Work function and surface energy for a set of films with (110) faces that contain nitrogen

The following table gives work function and surface energy for each of 18 films with (110) faces that contain nitrogen, as calculated at the PBEsol level in VASP 6.6.1.

| crystal | crystal structure | film | work function (eV) | surface energy (J/m²) |
|---|---|---|---|---|
| HfTi2N2O(110) | I4mm | 6.5 Å | 2.354 | 1.42 |
| Hf5C2N3(110) | I4/mmm | 4.5 Å | 2.777 | 1.96 |
| AlN(110) | rock salt | 4.3 Å | 4.404 | 3.73 |
| Nb2CN(110) | P4/mmm | 8.8 Å | 3.462 | 1.57 |
| Ta2Nb3CN4(110) | I4/mmm | 6.6 Å | 3.274 | 1.67 |
| YScN2(110) | P4/mmm | 11.7 Å | 3.258 | 1.05 |
| ZrAlMoN3(110) | I4mm | 8.6 Å | 3.076 | 1.21 |
| ZrTiCN(110) | P4/mmm | 9.0 Å | 3.203 | 1.35 |
| Ga2AsN(110) | C2/m | 10.2 Å | 4.416 | 0.88 |
| V2N(110) | I4_1/amd | 5.6 Å | 3.676 | 3.08 |
| ZrTi3N4(110) | P4/mmm | 4.3 Å | 2.542 | 1.50 |
| Hf6Al2CN(110) | C2/m | 9.5 Å | 3.430 | 2.54 |
| YN(110) | rock salt | 8.6 Å | 2.690 | 2.48 |
| ZrTi2CN2(110) | I4/mmm | 4.4 Å | 2.764 | 1.51 |
| HfN(110) | rock salt | 9.5 Å | 3.561 | 2.99 |
| ZrHfN2(110) | P4/mmm | 9.1 Å | 2.216 | 1.72 |
| MoN(110) | I4/mmm | 4.0 Å | 3.682 | 1.69 |
| HfTiCrN3(110) | I4mm | 6.5 Å | 2.883 | 1.39 |

For these crystals, knowing the work function says little about the surface energy. V2N(110) and MoN(110) have nearly the same work function (3.676 eV and 3.682 eV), but their surface energy differs clearly: 3.08 J/m² against 1.69 J/m². The 3 crystals that contain aluminium have a mean surface energy of 2.49 J/m², the others one of 1.75 J/m². Among these crystals, AlN(110) has the highest surface energy (3.73 J/m²), while Ga2AsN(110) has the lowest (0.88 J/m²).